## Results for films that contain calcium: minimum direct gap, ionisation energy and electron affinity

For 9 films that contain calcium we calculated minimum direct gap, ionisation energy and electron affinity with HSE06, using VASP, and collected the results in the table. The geometries were taken from an earlier relaxation with r2SCAN.

| crystal | crystal structure | film | minimum direct gap (eV) | ionisation energy (eV) | electron affinity (eV) |
|---|---|---|---|---|---|
| CaZrNi2Sb2(11-20) | R3m | 8.7 Å | 0.75 | 3.954 | 3.29 |
| CaC2(001) | I4/mmm | 6.3 Å | 3.78 | 6.826 | 3.25 |
| SrCaPCl(110) | P4/mmm | 6.1 Å | 2.02 | 4.015 | 1.99 |
| CaWO4(101) | I4_1/a | 4.7 Å | 6.58 | 8.365 | 1.79 |
| SrCaSb(100) | I4/mmm | 9.7 Å | 0.42 | 2.655 | 2.31 |
| CaPdBN(100) | P4/nmm | 9.3 Å | 0.46 | 3.110 | 2.83 |
| CaMg2Sb2(10-11) | P-3m1 | 17.7 Å | 1.64 | 5.292 | 3.78 |
| Ca2Ge(010) | Pnma | 7.2 Å | 0.40 | 3.370 | 3.00 |
| CaCd2P2(11-20) | P-3m1 | 8.5 Å | 1.38 | 4.639 | 3.26 |

We see no clear relation between the minimum direct gap and the electron affinity here. For the electron affinity, the two ends of the table are CaWO4(101) at 1.79 eV and CaMg2Sb2(10-11) at 3.78 eV.